The table lists the calculated substitution energy and distance to the site's neighbours of 8 tantalum-doped crystals, obtained at the PET-OMat-S level with UPET 0.3.1.

```
crystal    crystal structure                      defect  substitution energy (eV)  mean distance to neighbours (Å)
ZrCoNiSi2              I-4m2  Ta-doped, cell of 25 atoms                       1.6                             2.96
Ti3Cu             Cu3Au type  Ta-doped, cell of 32 atoms                       0.1                             2.82
RuTe2                   Pnnm  Ta-doped, cell of 24 atoms                       1.4                             2.75
ZrHfWMo3                 R3m  Ta-doped, cell of 24 atoms                       0.1                             2.72
ThSc3As4               Pm-3m  Ta-doped, cell of 32 atoms                       1.5                             2.67
WMo3N4                 P-3m1  Ta-doped, cell of 32 atoms                      −1.6                             2.23
NbSiC2                  P3m1  Ta-doped, cell of 32 atoms                      −0.3                             2.08
Si2GeSnO8               Immm  Ta-doped, cell of 48 atoms                      −3.6                             1.98
```

At one end of the range was Ta-doped ZrCoNiSi2, with a substitution energy of 1.6 eV. At the other was Ta-doped Si2GeSnO8, with −3.6 eV. Where the substitution energy was higher, the distance to the site's neighbours was usually larger too. The tendency did not hold for Ta-doped ThSc3As4 and Ta-doped Ti3Cu. Although Ta-doped ThSc3As4 had the higher substitution energy, 1.5 eV against 0.1 eV, its distance to the site's neighbours was smaller (2.67 Å against 2.82 Å).